# Work function and density of states near the Fermi level of films with (0001) faces: calculated values

For 6 films with (0001) faces, I calculated the work function and density of states near the Fermi level with LDA in PySCF 2.15.1. The results are in the table below. The crystal structures had been relaxed beforehand with r2SCAN.

```
crystal,crystal structure,film,work function (eV),DOS within 0.2 eV of the Fermi level (states/eV per atom)
WMo2(0001),CdI2 type,13.6 Å,4.466,0.774
ScSn3(0001),P6_3/mmc,11.3 Å,4.227,0.709
BaPb3(0001),R-3m,14.3 Å,3.545,0.510
Al(0001),P6_3/mmc,7.1 Å,4.117,0.384
HfCu2P2(0001),P-3m1,18.2 Å,4.796,0.141
Bi(0001),R-3m,15.5 Å,4.318,0.132
```

There is no evident connection between the work function and the density of states near the Fermi level among these crystals. In the table, WMo2(0001) has the highest density of states near the Fermi level and Bi(0001) the lowest density of states near the Fermi level, with values of 0.774 states/eV per atom and 0.132 states/eV per atom respectively.